Table of volume per atom, formation energy and band gap for crystals of space group P2/c

Below, the volume per atom, formation energy and band gap are listed for 16 crystals of space group P2/c. These values were obtained from calculations with PBEsol in VASP. The mean atomic mass is not a result of the calculations but follows directly from the formula.

| crystal | mean atomic mass (u) | volume per atom (Å³) | formation energy (eV/atom) | band gap (eV) |
|---|---|---|---|---|
| Ag2Au2Pt | 160.95 | 16.311 | -0.03 | 0.000 |
| ZnWSe4 | 94.18 | 21.881 | -0.19 | 0.000 |
| NaAuTe4 | 121.73 | 30.831 | -0.22 | 0.235 |
| LiAuTe4 | 119.05 | 27.398 | -0.26 | 0.000 |
| TaNbSb4 | 126.82 | 22.157 | -0.26 | 0.000 |
| HfTaSi4 | 78.63 | 14.984 | -0.59 | 0.000 |
| Sc3InN4 | 38.21 | 11.542 | -1.50 | 1.018 |
| K3SbO4 | 37.88 | 16.195 | -1.63 | 2.000 |
| TaBi2SbO8 | 70.72 | 15.733 | -1.70 | 2.364 |
| Na3SbO4 | 31.84 | 12.316 | -1.73 | 2.259 |
| NbGeO4 | 38.26 | 10.439 | -2.20 | 0.000 |
| NbSnO4 | 45.94 | 12.302 | -2.21 | 0.000 |
| NbInO4 | 45.29 | 12.056 | -2.35 | 3.220 |
| NbGaO4 | 37.77 | 10.597 | -2.44 | 3.086 |
| NbAlO4 | 30.65 | 10.013 | -2.94 | 3.223 |
| LaNbO4 | 49.30 | 13.485 | -3.26 | 3.366 |

The mean atomic mass and the volume per atom broadly rise together: the crystals with a higher mean atomic mass mostly have a larger volume per atom. An exception is seen with NbGeO4 and Na3SbO4: NbGeO4 has the higher mean atomic mass (38.26 u against 31.84 u), yet its volume per atom (10.439 Å³) is smaller than that of Na3SbO4 (12.316 Å³). Likewise, NbSnO4 does not follow the tendency when set beside K3SbO4. At 45.94 u, its mean atomic mass is higher than the 37.88 u of K3SbO4, while its volume per atom (12.302 Å³) is smaller than that of K3SbO4 (16.195 Å³). The volume per atom ranges from 10.013 Å³ for NbAlO4 to 30.831 Å³ for NaAuTe4. As is usual for PBEsol, the calculated band gaps are expected to be smaller than measured ones.